Below are the maximum atomic spin moment, mean nearest-neighbour distance and Fermi velocity of 9 crystals of two elements. All values come from PBE calculations run in VASP 6.6.1.

| crystal | max. spin moment of an atom (μB) | mean nearest-neighbour distance (Å) | mean Fermi velocity (×10⁵ m/s) |
|---|---|---|---|
| TbO (rock salt) | 5.566 | 2.4375 | 1.04 |
| Fe3Co (R-3m) | 1.697 | 2.4650 | 2.53 |
| EuO (rock salt) | 6.572 | 2.5284 | 1.36 |
| Ga2Fe (P4/mmm) | 1.943 | 2.5536 | 2.97 |
| Co3Rh (Cu3Au type) | 1.764 | 2.5622 | 2.82 |
| VTe2 (CdI2 type) | 0.951 | 2.7085 | 2.67 |
| DyGa2 (P6/mmm) | 4.610 | 2.7120 | 0.86 |
| Li3Fe (Cu3Au type) | 2.903 | 2.7865 | 1.90 |
| HoP (rock salt) | 3.757 | 2.8226 | 1.12 |

HoP has the largest mean nearest-neighbour distance, 2.8226 Å, while TbO has the smallest, 2.4375 Å. Here the Fermi velocity shows no consistent relation to the mean nearest-neighbour distance. VTe2 and DyGa2 have nearly the same mean nearest-neighbour distance, 2.7085 Å and 2.7120 Å, but clearly different Fermi velocities, 2.67 ×10⁵ m/s and 0.86 ×10⁵ m/s.